# Table of Drude plasma energy, formation energy and mean nearest-neighbour distance for crystals that contain hafnium

This entry covers 10 crystals that contain hafnium. Their Drude plasma energy, formation energy and mean nearest-neighbour distance were calculated with r2SCAN, using the unnamed code. Unlike the other columns, the mean atomic mass follows directly from the formula.

<table>
<tr><th>crystal</th><th>structure</th><th>Drude plasma energy (eV)</th><th>mean atomic mass (u)</th><th>formation energy (eV/atom)</th><th>mean nearest-neighbour distance (Å)</th></tr>
<tr><td>Hf2AlCu</td><td>Heusler</td><td>2.629</td><td>111.9</td><td>-0.2136</td><td>2.841</td></tr>
<tr><td>Zr2HfC3</td><td>P-3m1</td><td>3.368</td><td>66.2</td><td>-1.0889</td><td>2.340</td></tr>
<tr><td>Hf2PC</td><td>P-3m1</td><td>3.618</td><td>100.0</td><td>-1.0388</td><td>2.411</td></tr>
<tr><td>Hf2NbN</td><td>Cmmm</td><td>3.914</td><td>116.0</td><td>-0.8640</td><td>2.199</td></tr>
<tr><td>HfRu</td><td>CsCl type</td><td>4.165</td><td>139.8</td><td>-0.8674</td><td>2.799</td></tr>
<tr><td>HfTaNbRu3</td><td>P4mm</td><td>4.273</td><td>125.9</td><td>-0.4745</td><td>2.723</td></tr>
<tr><td>Hf2CN</td><td>P-3m1</td><td>4.596</td><td>95.7</td><td>-1.3764</td><td>2.288</td></tr>
<tr><td>HfTiCN</td><td>R3m</td><td>6.173</td><td>63.1</td><td>-1.5212</td><td>2.203</td></tr>
<tr><td>Hf2NbCN2</td><td>P3m1</td><td>6.574</td><td>81.7</td><td>-1.4855</td><td>2.228</td></tr>
<tr><td>ScHfN2</td><td>R-3m</td><td>6.772</td><td>62.9</td><td>-2.1203</td><td>2.248</td></tr>
</table>

Where the formation energy is higher, the Drude plasma energy is mostly lower. HfTaNbRu3 and Zr2HfC3 do not fit the tendency. The formation energy is -0.4745 eV/atom for HfTaNbRu3 and -1.0889 eV/atom for Zr2HfC3. The Drude plasma energy is 4.273 eV for HfTaNbRu3 and 3.368 eV for Zr2HfC3, so the Drude plasma energy of HfTaNbRu3 is higher.